This table covers 7 crystals that contain magnesium. For each, it gives the minimum direct gap, elastic constant C12, elastic constant C11 and Young's modulus, calculated with PBEsol+D3 in SIESTA.

```
crystal   structure  minimum direct gap (eV)  C12 (GPa)  C11 (GPa)  Young's modulus (GPa)
MgTe       wurtzite                     2.57         35      55.03                   28.4
MgBr2     CdI2 type                     4.42         19      68.00                   38.9
MgCl2     CdI2 type                     5.54         19      75.27                   38.5
MgBe2As2      P-3m1                     2.56         40     146.64                  104.1
MgBe2P2       P-3m1                     2.69         57     217.06                  157.0
MgGeN2         R-3m                     2.66        104     449.87                  373.9
MgBe2N2       P-3m1                     5.27         66     454.53                  435.2
```

For Young's modulus, MgBe2N2 stands at the top with 435.2 GPa. MgTe stands at the bottom with 28.4 GPa. The elastic constant C11 largely follows the Young's modulus. Crystals with a higher Young's modulus mostly show a higher elastic constant C11. MgBr2 and MgCl2 go against this trend. The Young's modulus of MgBr2 is higher (38.9 GPa against 38.5 GPa). Yet its elastic constant C11 is lower: 68.00 GPa against 75.27 GPa.